The following table gives 15 crystals that contain palladium together with their density of states near the Fermi level and Fermi velocity, as obtained from r2SCAN calculations run in GPAW. The structures themselves come from an earlier relaxation with PBE, not from the method used for the properties. The mean atomic mass was not obtained from the calculations but simply worked out from each formula.

| crystal | structure | mean atomic mass (u) | DOS within 0.2 eV of the Fermi level (states/eV per atom) | mean Fermi velocity (×10⁵ m/s) |
|---|---|---|---|---|
| Mg2ZnPd | Heusler | 55.10 | 0.290 | 11.645 |
| AlPd | CsCl type | 66.70 | 0.305 | 10.935 |
| Li2AlPd | F-43m | 36.82 | 0.354 | 8.872 |
| InCuAgPd | P3m1 | 98.16 | 0.320 | 8.837 |
| Au2Pd | I4/mmm | 166.79 | 0.365 | 8.432 |
| Mg2PdPt | Heusler | 87.53 | 0.353 | 8.132 |
| LuZnAlPd | F-43m | 93.44 | 0.377 | 6.646 |
| NiPdBi2 | P-3m1 | 145.77 | 0.581 | 6.616 |
| YZnAlPd | F-43m | 71.92 | 0.384 | 6.331 |
| Ta2AuPd | Pmmm | 166.32 | 0.569 | 5.809 |
| Fe2CoPd | P4/mmm | 69.26 | 0.396 | 5.265 |
| Fe2PdPt | P4/mmm | 103.30 | 0.607 | 5.205 |
| NiPd | R-3m | 82.56 | 0.534 | 5.140 |
| TiPd | CsCl type | 77.14 | 1.487 | 3.623 |
| PdPtAsI | P3m1 | 125.83 | 0.607 | 3.474 |

If you sort the table by density of states near the Fermi level, you will find that a higher density of states near the Fermi level generally means a lower Fermi velocity. Not every pair follows this pattern. Compare NiPdBi2 and Fe2CoPd: NiPdBi2 has the higher density of states near the Fermi level, 0.581 states/eV per atom to 0.396 states/eV per atom, and still its Fermi velocity, 6.616 ×10⁵ m/s, is higher than the 5.265 ×10⁵ m/s of Fe2CoPd. TiPd stands out with the highest density of states near the Fermi level in the table (1.487 states/eV per atom), while the lowest density of states near the Fermi level belongs to Mg2ZnPd (0.290 states/eV per atom). These results do not show that every crystal listed can be made. Some of them have so far existed only on paper.